Calculations with PBEsol in VASP gave the longitudinal speed of sound, mean nearest-neighbour distance and bulk modulus of 18 crystals that contain tellurium. These values are collected in the table.

```
crystal                longitudinal speed of sound (km/s)  mean nearest-neighbour distance (Å)  bulk modulus (GPa)
Ba2FeTeO6 (Fm-3m)                                   5.996                                2.207              143.51
OsTe2 (Pa-3)                                        4.942                                2.645              148.64
Zn6TeSe3S2 (P3m1)                                   4.522                                2.397               65.61
ZnBe3Cd2Te3Se3 (P31m)                               4.147                                2.365               57.38
Mg2TeSe (I-42d)                                     4.074                                2.632               41.88
MgMnTeSe (Pmm2)                                     3.844                                2.585               45.47
SrSn3Te4 (Pm-3m)                                    3.539                                3.192               44.73
ZnCd3Te2Se2 (P3m1)                                  3.497                                2.640               48.28
SnPbTe2 (P4/mmm)                                    3.379                                3.185               46.74
K3LaY2Te6 (C2/m)                                    3.322                                3.179               28.86
Cd3HgTeSe3 (P3m1)                                   3.272                                2.665               48.67
GaCuHg2Te4 (I-4)                                    3.214                                2.625               48.36
Hg4TeS3 (P-4m2)                                     3.052                                2.594               54.42
Hg2TeS (P3m1)                                       2.879                                2.618               47.57
InTlTeS4 (I-4)                                      2.584                                2.533               18.60
AlInTe2 (Pnma)                                      2.558                                2.755               20.15
HgTe (P3_221)                                       2.379                                2.743               31.61
Cs2HgSnTe4 (I-42m)                                  2.084                                3.037               16.20
```

In bulk modulus, OsTe2 leads the table with 148.64 GPa. Cs2HgSnTe4 comes last with 16.20 GPa. The bulk modulus tends to follow the longitudinal speed of sound. It is mostly higher where the longitudinal speed of sound is higher. Mg2TeSe is an exception. Its longitudinal speed of sound is higher than that of Hg4TeS3, 4.074 km/s against 3.052 km/s. Yet its bulk modulus is lower, 41.88 GPa against 54.42 GPa.